Below you will find 8 crystals of space group Pmm2. Their minimum optical phonon frequency and mean nearest-neighbour distance were calculated with PET-OMat-S, and UPET 0.3.1 was the program used. Keep in mind that the mean atomic mass needs no calculation of this kind, since the formula already fixes it.

```json
[
  {"crystal": "Pb2SeS", "mean atomic mass (u)": 131.36, "min. optical phonon at Γ (cm⁻¹)": -38.3, "mean nearest-neighbour distance (Å)": 2.98},
  {"crystal": "Pd12Sn3Sb", "mean atomic mass (u)": 109.68, "min. optical phonon at Γ (cm⁻¹)": 34.9, "mean nearest-neighbour distance (Å)": 2.81},
  {"crystal": "Fe2Ni3Pt3", "mean atomic mass (u)": 109.13, "min. optical phonon at Γ (cm⁻¹)": 81.2, "mean nearest-neighbour distance (Å)": 2.53},
  {"crystal": "MnFe2Co7Pt2", "mean atomic mass (u)": 80.78, "min. optical phonon at Γ (cm⁻¹)": 81.0, "mean nearest-neighbour distance (Å)": 2.50},
  {"crystal": "NiPdGe2", "mean atomic mass (u)": 77.59, "min. optical phonon at Γ (cm⁻¹)": 97.6, "mean nearest-neighbour distance (Å)": 2.49},
  {"crystal": "Fe3CoNi7Pd", "mean atomic mass (u)": 61.98, "min. optical phonon at Γ (cm⁻¹)": 107.2, "mean nearest-neighbour distance (Å)": 2.48},
  {"crystal": "ZrTaV2Si4", "mean atomic mass (u)": 60.80, "min. optical phonon at Γ (cm⁻¹)": 48.5, "mean nearest-neighbour distance (Å)": 2.54},
  {"crystal": "ZrTi2NiSi4", "mean atomic mass (u)": 44.75, "min. optical phonon at Γ (cm⁻¹)": 28.7, "mean nearest-neighbour distance (Å)": 2.49}
]
```

One trend stands out: when the mean nearest-neighbour distance is larger, the minimum optical phonon frequency is in most cases lower. Looking closely, Fe2Ni3Pt3 and ZrTi2NiSi4 do not fit the pattern. The mean nearest-neighbour distance is 2.53 Å for Fe2Ni3Pt3 and 2.49 Å for ZrTi2NiSi4, while the minimum optical phonon frequency is 81.2 cm⁻¹ for Fe2Ni3Pt3 and 28.7 cm⁻¹ for ZrTi2NiSi4, so the minimum optical phonon frequency of Fe2Ni3Pt3 is higher. Two crystals, Fe3CoNi7Pd and ZrTi2NiSi4, have nearly equal mean nearest-neighbour distance (2.48 Å, 2.49 Å). Their minimum optical phonon frequency, on the other hand, is clearly different: 107.2 cm⁻¹ compared with 28.7 cm⁻¹. Some phonon frequencies in a table like this one can be negative. By convention these stand for imaginary frequencies, which show that the structure is not stable in this form.